Each row of the table belongs to one of 6 crystals of space group P3 that contain sulfur and gives band gap, effective electron mass, lattice parameter a and effective hole mass, calculated with LDA in VASP.

| crystal | band gap (eV) | electron mass (mₑ) | a (Å) | hole mass (mₑ) |
|---|---|---|---|---|
| Tl2SnBiAsS6 | 0.7 | 0.5 | 6.6194 | 0.9 |
| Na2SnBiAsS6 | 0.8 | 0.5 | 6.5267 | 0.9 |
| K2SnBiAsS6 | 1.3 | 0.6 | 6.6477 | 0.8 |
| Li2SnBiAsS6 | 0.4 | 0.4 | 6.4201 | 1.1 |
| Zn6Te4SeS | 0.7 | 0.1 | 7.1074 | 0.2 |
| Mg6Te4SeS | 1.9 | 0.2 | 7.5636 | 0.5 |

Of the crystals in the table, Mg6Te4SeS has the largest lattice parameter a, 7.5636 Å, and Li2SnBiAsS6 the smallest lattice parameter a, 6.4201 Å. Crystals with a larger lattice parameter a mostly have a smaller effective hole mass, though not without exceptions. Mg6Te4SeS runs against this: its lattice parameter a is larger than that of Zn6Te4SeS (7.5636 Å against 7.1074 Å), yet its effective hole mass, 0.5 mₑ, is larger than the 0.2 mₑ of Zn6Te4SeS. In the series Li2SnBiAsS6 6.4201 Å, Na2SnBiAsS6 6.5267 Å, K2SnBiAsS6 6.6477 Å, one element is replaced by the next one down its group each time, and the lattice parameter a increases at each step.